## Calculated defect formation energy, density of states near the Fermi level, maximum shift of a host atom and outward shift of the neighbours of carbon vacancies

This table lists the defect formation energy, density of states near the Fermi level, maximum shift of a host atom and outward shift of the neighbours of 8 carbon vacancies. All values were calculated with PBEsol in VASP.

```
crystal	crystal structure	defect	defect formation energy (eV)	DOS within 0.4 eV of the Fermi level (states/eV per atom)	max. shift of a host atom (Å)	mean outward shift of neighbours (Å)
In4CN3	Pm-3m	C vacancy, cell of 31 atoms	-2.925	0.1	0.112	0.11
ZrHf4C5	R-3m	C vacancy (site 2 of 3), cell of 29 atoms	1.032	0.2	0.101	0.10
Si2GeC	R3m	C vacancy, cell of 27 atoms	-1.535	0.2	1.435	-0.24
Al3InC3	P-6m2	C vacancy (5-fold site), cell of 27 atoms	0.637	0.2	0.261	0.10
Si5GeSnC5	P3m1	C vacancy (site 3 of 5), cell of 35 atoms	2.556	0.2	0.763	-0.13
NbC	I4/mmm	C vacancy, +1.6% biaxial strain in the (001) plane, cell of 31 atoms	0.227	0.4	0.141	0.13
TaSiC2	P3m1	C vacancy (next to 3 Si and 1 Ta), cell of 35 atoms	1.698	0.4	0.426	-0.16
Ti4C3	C2/m	C vacancy (5-fold site), +3% biaxial strain in the (10-10) plane, cell of 27 atoms	0.706	0.7	0.323	0.02
```

In this set, the C vacancy in NbC has the largest outward shift of the neighbours: 0.13 Å. The C vacancy in Si2GeC lies at the other end, with -0.24 Å. A rough rule holds in this set. A larger maximum shift of a host atom tends to come with a smaller outward shift of the neighbours. Treat it as a tendency only. Here is a case that breaks the rule. The C vacancy in NbC has a maximum shift of a host atom of 0.141 Å, the C vacancy in ZrHf4C5 one of 0.101 Å. So the maximum shift of a host atom is larger for the C vacancy in NbC. Its outward shift of the neighbours is 0.13 Å, though, and that is larger than 0.10 Å for the C vacancy in ZrHf4C5. Now group the crystals. Take the 3 that contain silicon. Their outward shift of the neighbours averages -0.18 Å. For the rest, the average is 0.09 Å.

The defects are neutral. Their energies are for atoms exchanged with the pure elements.